Calculated maximum shift of a host atom, outward shift of the neighbours and defect formation energy of point defects in crystals that contain nitrogen

Calculated values of maximum shift of a host atom, outward shift of the neighbours and defect formation energy for 10 point defects in crystals that contain nitrogen follow. Method: PET-MAD-S 1.6. Program: UPET 0.3.1.

\begin{tabular}{lrrrrr}
\hline
crystal & crystal structure & defect & max. shift of a host atom (Å) & mean outward shift of neighbours (Å) & defect formation energy (eV) \\
\hline
Nb5C2N3 & P-6m2 & N-on-C antisite, cell of 40 atoms & 0.02 & 0.01 & -2.2 \\
Hf2CN & R-3m & C-on-N antisite, cell of 28 atoms & 0.03 & -0.02 & 1.6 \\
ZrHfTiN3 & P3m1 & N vacancy (next to 3 Hf and 3 Ti), cell of 23 atoms & 0.06 & 0.03 & 3.2 \\
AlGa5As4N2 & P3m1 & Ga-on-As antisite (site 3 of 4), cell of 48 atoms & 0.07 & 0.01 & 1.9 \\
ZrHf3N4 & Pm-3m & Hf vacancy, cell of 31 atoms & 0.07 & 0.07 & 1.8 \\
Zr5C3N2 & R-3m & Zr vacancy (site 2 of 3), cell of 39 atoms & 0.12 & 0.10 & 6.1 \\
ZrTi2CN2 & I4mm & Ti vacancy (next to 4 C and 2 N), cell of 29 atoms & 0.17 & 0.08 & 5.6 \\
WMo3N4 & P-6m2 & W vacancy, cell of 31 atoms & 0.18 & 0.06 & -0.2 \\
B5As2N3 & R3m & B-on-As antisite (site 2 of 2), cell of 40 atoms & 0.26 & -0.24 & -1.5 \\
Ga3PN2 & P3m1 & Ga-on-N antisite (site 3 of 4), cell of 36 atoms & 0.36 & 0.29 & 4.4 \\
\hline
\end{tabular}

The Ga-on-N antisite in Ga3PN2 has the largest outward shift of the neighbours in the table (0.29 Å), and the B-on-As antisite in B5As2N3 has the smallest outward shift of the neighbours (-0.24 Å). A larger outward shift of the neighbours mostly goes with a higher defect formation energy in this table.

The W vacancy in WMo3N4 has a larger outward shift of the neighbours than the Ga-on-As antisite in AlGa5As4N2 (0.06 Å against 0.01 Å). Its defect formation energy is nevertheless lower: -0.2 eV against 1.9 eV. The Hf vacancy in ZrHf3N4 and the N vacancy in ZrHfTiN3 also go against the tendency. The outward shift of the neighbours of the Hf vacancy in ZrHf3N4 is larger (0.07 Å vs. 0.03 Å), but its defect formation energy (1.8 eV) is lower than that of the N vacancy in ZrHfTiN3 (3.2 eV).